Computed densities of states near the Fermi level for a set of crystals that contain calcium

We calculated the densities of states near the Fermi level of 10 crystals that contain calcium with PW91, using VASP, and the results are collected in the following table. All structures used here were relaxed beforehand with PBEsol. Only the mean atomic mass is taken directly from the formula rather than from the calculations.

<table>
<tr><th>crystal</th><th>structure</th><th>mean atomic mass (u)</th><th>DOS within 0.2 eV of the Fermi level (states/eV per atom)</th></tr>
<tr><td>CaZn2BiAs</td><td>P3m1</td><td>90.9</td><td>0.1</td></tr>
<tr><td>CaPb2BiAs</td><td>P3m1</td><td>147.7</td><td>0.3</td></tr>
<tr><td>CaCoAgAs2</td><td>I-4m2</td><td>71.3</td><td>0.7</td></tr>
<tr><td>CaMnBi2</td><td>P4/nmm</td><td>128.2</td><td>0.7</td></tr>
<tr><td>CaSi2</td><td>R-3m</td><td>32.1</td><td>0.2</td></tr>
<tr><td>CaIrO3</td><td>Cmcm</td><td>56.1</td><td>0.6</td></tr>
<tr><td>CaCoNiP2</td><td>I-4m2</td><td>43.9</td><td>0.7</td></tr>
<tr><td>CaCd2BiAs</td><td>P3m1</td><td>109.8</td><td>0.0</td></tr>
<tr><td>SrCaCu2O4</td><td>P4/mmm</td><td>39.8</td><td>0.2</td></tr>
<tr><td>CaSn2BiAs</td><td>P3m1</td><td>112.3</td><td>0.6</td></tr>
</table>

The density of states near the Fermi level and the mean atomic mass appear to be unrelated in this table.